**Calculated values of basal-plane Drude plasma energy, density, basal-plane product of resistivity and mean free path and volume per atom: crystals of space group P-3m1**

Listed here are 9 crystals of space group P-3m1 together with their basal-plane Drude plasma energy, density, basal-plane product of resistivity and mean free path and volume per atom, as calculated in VASP at the PBEsol level.

| crystal | basal-plane Drude plasma energy (eV) | density (g/cm³) | basal-plane product of resistivity and mean free path (×10⁻¹⁶ Ω m²) | volume per atom (Å³) |
|---|---|---|---|---|
| CaGe2Sn2 | 4.756 | 5.524 | 19.1 | 25.42 |
| CuAgSb2 | 7.364 | 8.228 | 9.3 | 20.94 |
| NiPdSn2 | 7.737 | 9.169 | 7.4 | 18.22 |
| Sc2TiRu3 | 6.228 | 8.010 | 8.2 | 15.24 |
| Nb3C2 | 4.852 | 7.876 | 9.3 | 12.77 |
| ZrTi2C3 | 3.377 | 5.681 | 27.1 | 10.86 |
| TiMoC2 | 4.189 | 6.662 | 10.6 | 10.46 |
| ZrTi2N3 | 6.872 | 6.248 | 7.7 | 10.14 |
| TiMo2CN2 | 6.632 | 7.925 | 6.4 | 9.77 |

On the whole, the density tends to be higher where the basal-plane Drude plasma energy is higher. Compare ZrTi2N3 and Sc2TiRu3: the basal-plane Drude plasma energy is higher for ZrTi2N3 (6.872 eV as opposed to 6.228 eV), yet the density of ZrTi2N3 is lower, at 6.248 g/cm³ against 8.010 g/cm³.